For 13 crystals of three elements, the volume per atom and density were calculated with PBE. The program used was the unnamed code. The table below shows the results. The column with the mean atomic mass was not calculated. It is obtained from the formula of each crystal.

| crystal | structure | volume per atom (Å³) | density (g/cm³) | mean atomic mass (u) |
|---|---|---|---|---|
| Zn4S3O | P-4m2 | 17.89 | 4.3 | 46.7 |
| RbCu2Os | P-6m2 | 17.83 | 9.4 | 100.7 |
| AlGa3Sb2 | P6/mmm | 35.22 | 3.8 | 79.9 |
| Ge3SnTe4 | P4/mmm | 28.66 | 6.1 | 105.9 |
| Cs3Pb2S3 | P6/mmm | 66.46 | 2.8 | 113.7 |
| RbP2O5 | P6mm | 18.29 | 2.6 | 28.4 |
| Al2GaP3 | P6/mmm | 29.82 | 2.0 | 36.1 |
| NaYC | P4/nmm | 21.56 | 3.2 | 41.3 |
| Na4AlO | P4/mbm | 24.24 | 1.5 | 22.5 |
| Mg3ZnTe4 | P3m1 | 33.23 | 4.1 | 81.1 |
| Ti3Pb2O2 | P-3m1 | 16.83 | 8.3 | 84.3 |
| Sr3ZnGa2 | P6/mmm | 43.79 | 3.0 | 77.9 |
| La3ScAs4 | Pm-3m | 27.84 | 5.7 | 95.2 |

- RbCu2Os has the highest density, 9.4 g/cm³. Na4AlO has the lowest, 1.5 g/cm³.
- As a rule of thumb for this table, the higher the mean atomic mass, the higher the density. Not every pair of crystals follows it.
- Compare Cs3Pb2S3 and Zn4S3O. Cs3Pb2S3 has the higher mean atomic mass, 113.7 u against 46.7 u. Its density, however, is lower: 2.8 g/cm³ against 4.3 g/cm³.
- The volume per atom explains the result. For Cs3Pb2S3 it is 66.46 Å³, and for Zn4S3O it is 17.89 Å³. Because density equals mean atomic mass over volume per atom, the larger volume makes Cs3Pb2S3 the less dense crystal, although its atoms are heavier.
- Averaged over the 3 crystals that contain aluminium, the density is 2.4 g/cm³. Averaged over the rest, it is 5.0 g/cm³.